## Crystals of the Cu3Au type, calculated maximum instantaneous d-shell moment and maximum lasting d-shell moment

This table holds calculated maximum instantaneous d-shell moment and maximum lasting d-shell moment for 10 crystals of the Cu3Au type. The method is PBEsol+DMFT, and the program is w2dynamics 1.1.5 on the bands of Quantum ESPRESSO 7.5. The structures used here were relaxed with r2SCAN in advance. The calculations assume a paramagnet at 600 K. Mean atomic masses are fixed by the formulas and need no calculation.

| crystal | max. instantaneous moment of a d shell (μB) | max. lasting moment of a d shell (μB) | mean atomic mass (u) |
|---|---|---|---|
| MnAu3 | 4.01 | 3.942 | 161 |
| Pd3Pt | 0.74 | 0.091 | 129 |
| AuRh3 | 1.31 | 0.273 | 126 |
| MnAg3 | 3.94 | 3.891 | 95 |
| FePd3 | 3.12 | 3.017 | 94 |
| Mn3Pb | 3.81 | 3.703 | 93 |
| Ni3Sn | 0.99 | 0.092 | 74 |
| MnCu3 | 3.75 | 3.644 | 61 |
| Ti3Ga | 1.67 | 0.216 | 53 |
| NbAl3 | 1.71 | 0.105 | 43 |

As maximum instantaneous d-shell moment rises, maximum lasting d-shell moment mostly rises too. Compare NbAl3 with AuRh3. With 1.71 μB, NbAl3 has the larger maximum instantaneous d-shell moment (against 1.31 μB), yet its maximum lasting d-shell moment of 0.105 μB is smaller than the 0.273 μB of AuRh3.